Defect formation energy, outward shift of the neighbours and maximum shift of a host atom for a set of point defects in crystals that contain cobalt

For 15 point defects in crystals that contain cobalt, we calculated the defect formation energy, outward shift of the neighbours and maximum shift of a host atom using r2SCAN as implemented in VASP 6.6.1, and the results are collected here.

| crystal | crystal structure | defect | defect formation energy (eV) | mean outward shift of neighbours (Å) | max. shift of a host atom (Å) |
|---|---|---|---|---|---|
| CoSbS | P2_13 | S-on-Sb antisite, cell of 24 atoms | 0.53 | -0.2 | 0.17 |
| CoSb3 | Im-3 | Co vacancy, cell of 31 atoms | 1.80 | 0.0 | 0.06 |
| AlCo | CsCl type | Co-on-Al antisite, cell of 32 atoms | 0.58 | 0.0 | 0.02 |
| Al3CoCuIr | P4mm | Co-on-Al antisite (next to 6 Al, 4 Co and 4 Ir), cell of 24 atoms | 1.72 | 0.0 | 0.04 |
| CaCo2P2 | I4/mmm | Ca vacancy, cell of 24 atoms | 3.29 | 0.0 | 0.03 |
| CoNiSi4 | P4/mmm | Si vacancy, cell of 23 atoms | 2.30 | 0.0 | 0.04 |
| VAlFeCo | F-43m | Co-on-Fe antisite, cell of 32 atoms | -0.53 | 0.0 | 0.02 |
| CoSi | P2_13 | Si-on-Co antisite, cell of 32 atoms | 2.68 | 0.0 | 0.15 |
| Co3Si2 | P-6m2 | Si vacancy (8-fold site), cell of 29 atoms | 2.58 | 0.0 | 0.32 |
| Cs2ScCoBr6 | P-3m1 | Cs vacancy, cell of 29 atoms | 3.10 | 0.0 | 0.05 |
| Ta2CoO6 | P4_2/mnm | O vacancy (site 1 of 2), cell of 35 atoms | 6.08 | 0.1 | 0.28 |
| CoNi3Si8 | I4/mmm | Si-on-Ni antisite (site 1 of 2), cell of 24 atoms | 3.94 | 0.1 | 0.09 |
| CoNi2Si6 | I4/mmm | Si-on-Co antisite, cell of 36 atoms | 4.33 | 0.1 | 0.12 |
| CoNiPdSi6 | P3m1 | Pd-on-Co antisite, cell of 36 atoms | 1.34 | 0.1 | 0.18 |
| BaCoO3 | P6_3/mmc | Co vacancy, cell of 29 atoms | 5.50 | 0.2 | 0.23 |

The defect formation energy ranges from -0.53 eV for the Co-on-Fe antisite in VAlFeCo to 6.08 eV for the O vacancy in Ta2CoO6. As a general tendency, the defect formation energy is higher in crystals whose outward shift of the neighbours is larger.

Compare the Pd-on-Co antisite in CoNiPdSi6 and the Ca vacancy in CaCo2P2: the outward shift of the neighbours is larger for the Pd-on-Co antisite in CoNiPdSi6 (0.1 Å against 0.0 Å), while the defect formation energy of the Pd-on-Co antisite in CoNiPdSi6 is lower (1.34 eV against 3.29 eV). The 3 crystals that contain aluminium have a mean defect formation energy of 0.59 eV, compared with 3.12 eV for the rest. The defects are neutral, and their energies refer to atoms exchanged with the pure elements.